Calculations with r2SCAN, run in VASP, gave the density and formation energy of 18 crystals that contain selenium, which are listed in the table.

\begin{tabular}{lrrr}
\hline
crystal & structure & density (g/cm³) & formation energy (eV/atom) \\
\hline
Au3BiSe4 & C2/m & 9.78 & -0.113 \\
CuBiSe2 & R-3m & 7.97 & -0.214 \\
Hg5Te3Se2 & Cm & 7.74 & -0.206 \\
ZnHg3Se2S2 & P3m1 & 7.07 & -0.343 \\
SnPb2SeS2 & Imm2 & 7.00 & -0.593 \\
Sn3Te2Se & C2/m & 6.25 & -0.301 \\
BeAg2PbSe4 & I-4 & 6.14 & -0.369 \\
HfSn3Se8 & R-3m & 5.97 & -0.661 \\
CuSe & zinc blende & 5.87 & -0.192 \\
Mg2ZnCd3Se6 & P2/m & 5.77 & -0.868 \\
GaInCuAgSe4 & I-4 & 5.64 & -0.551 \\
GaInSe3 & P6\_3/mmc & 5.61 & -0.506 \\
ZnCd3TeSe3 & Amm2 & 5.53 & -0.710 \\
In2Se2S & Cm & 4.82 & -0.688 \\
MgIn2Se4 & I-42m & 4.71 & -0.924 \\
Mg4Cd4Te5Se3 & Pm & 4.65 & -0.906 \\
KGaSeO & Pmm2 & 3.79 & -1.287 \\
NaLiSe2 & P-3m1 & 3.48 & -0.991 \\
\hline
\end{tabular}

Across the table, the formation energy was generally higher for crystals whose density was higher. The tendency did not hold for ZnHg3Se2S2 and CuSe. Although the density of ZnHg3Se2S2 was higher (7.07 g/cm³, compared with 5.87 g/cm³), its formation energy came out lower (−0.343 eV/atom, compared with −0.192 eV/atom).

With a density of 5.87 g/cm³ for CuSe and 5.77 g/cm³ for Mg2ZnCd3Se6, the two crystals were close in density, yet their formation energy came out clearly apart, at −0.192 eV/atom and −0.868 eV/atom. In this set, the density was highest for Au3BiSe4, with 9.78 g/cm³, and lowest for NaLiSe2, with 3.48 g/cm³. The results did not tell us which of these crystals can actually be made, and some of them have so far existed only on paper.